Films with (10-10) faces, calculated minimum direct gap and ionisation energy

For 17 films with (10-10) faces, the minimum direct gap and ionisation energy were calculated with PBEsol in ABINIT. The values are given below.

| crystal | crystal structure | film | minimum direct gap (eV) | ionisation energy (eV) |
|---|---|---|---|---|
| LiBr(10-10) | wurtzite | 14.3 Å | 4.852 | 7.08 |
| Sr2MgH5Br(10-10) | – | 9 Å, Br at the surface | 2.022 | 4.49 |
| Sr2MgH5I(10-10) | – | 9 Å, I at the surface | 1.829 | 5.02 |
| BP(10-10) | wurtzite | 5.5 Å | 1.600 | 5.43 |
| Sr2MgH6(10-10) | – | 9 Å, H at the surface | 1.542 | 2.79 |
| ScAl5SeC3S2(10-10) | – | 10 Å, Sc at the surface | 1.539 | 3.46 |
| Al6SeC3S2(10-10) | – | 10 Å, Al at the surface | 1.538 | 4.86 |
| Al5GaSeC3S2(10-10) | – | 10 Å, Ga at the surface | 1.441 | 5.05 |
| GaP(10-10) | wurtzite | 10.0 Å | 1.410 | 5.23 |
| Li3N(10-10) | P6/mmm | 12.5 Å | 1.135 | 2.81 |
| LiAgF2(10-10) | R-3m | 4.3 Å | 1.079 | 4.88 |
| AlSb(10-10) | wurtzite | 11.3 Å | 1.024 | 4.88 |
| Si(10-10) | P6_3/mmc | 6.6 Å, H-capped | 0.965 | 4.66 |
| Al5InSeC3S2(10-10) | – | 10 Å, In at the surface | 0.965 | 4.60 |
| LiAuF6(10-10) | R-3 | 5.8 Å | 0.696 | 8.27 |
| TiSiC2(10-10) | P6_3mc | 11.2 Å | 0.573 | 4.93 |
| Li3P(10-10) | P6_3/mmc | 7.3 Å | 0.487 | 3.77 |

Of all entries, the minimum direct gap is largest for LiBr(10-10), at 4.852 eV, and smallest for Li3P(10-10), at 0.487 eV. In this set, the ionisation energy and the minimum direct gap appear unrelated.